### Lattice parameter c and volume per atom of crystals of the WC type

We calculated the lattice parameter c and volume per atom of 9 crystals of the WC type with HSE06, using the unnamed plane-wave code. The table collects the results.

```
crystal	c (Å)	volume per atom (Å³)
YTe	4.018	29.27
LuTe	3.974	27.82
TiTe	3.609	20.64
ZrSe	3.606	19.74
TiSe	3.361	16.68
AgPt	4.833	16.09
NbN	2.859	10.66
MoC	2.802	10.12
WN	2.874	10.03
```

Crystals with a larger volume per atom mostly have a larger lattice parameter c too. AgPt and TiTe are one counterexample. The volume per atom of TiTe (20.64 Å³) is larger than that of AgPt (16.09 Å³), but the lattice parameter c of TiTe (3.609 Å) is smaller than that of AgPt (4.833 Å). The volume per atom ranges from 10.03 Å³ for WN up to 29.27 Å³ for YTe.